**Status of the distance to the site's neighbours and maximum atomic spin moment calculations for silicon-doped crystals**

So far I have finished 14 silicon-doped crystals. The table shows their distance to the site's neighbours and maximum atomic spin moment, all calculated with r2SCAN in the unnamed code.

```
crystal      crystal structure                      defect  mean distance to neighbours (Å)  max. spin moment of an atom (μB)
AlFeCo2                Heusler  Si-doped, cell of 32 atoms                             2.40                               3.0
Fe3Ge                    Fm-3m  Si-doped, cell of 32 atoms                             2.45                               2.7
GaFe3               Cu3Au type  Si-doped, cell of 32 atoms                             2.55                               2.6
Fe6Ge2B                  P-62m  Si-doped, cell of 27 atoms                             2.42                               2.5
NiO                       R-3m  Si-doped, cell of 64 atoms                             2.15                               1.6
TiAlCo2                Heusler  Si-doped, cell of 32 atoms                             2.47                               0.9
BaTiO3                     R3m  Si-doped, cell of 35 atoms                             2.42                               0.7
KPH2O4                    Fdd2  Si-doped, cell of 32 atoms                             1.63                               0.4
Ca2NCl                    R-3m  Si-doped, cell of 28 atoms                             2.77                               0.3
Cs2Tl2Cl3F3                R3m  Si-doped, cell of 30 atoms                             2.11                               0.2
Al3GaIn2N6                P3m1  Si-doped, cell of 36 atoms                             2.40                               0.2
KNa2AsO4                 I-42m  Si-doped, cell of 32 atoms                             1.63                               0.2
Ba3ZnN2O                P4/mmm  Si-doped, cell of 28 atoms                             2.17                               0.2
InN                  rock salt  Si-doped, cell of 32 atoms                             2.52                               0.1
```

I looked for a trend between distance to the site's neighbours and maximum atomic spin moment but found none that is clear in these data. Among the crystals that contain oxygen, 5 in all, the distance to the site's neighbours averages 2.00 Å, against 2.45 Å for the others. Although Si-doped Fe3Ge (2.45 Å) and Si-doped BaTiO3 (2.42 Å) are nearly equal in distance to the site's neighbours, they differ clearly in maximum atomic spin moment, with 2.7 μB and 0.7 μB respectively.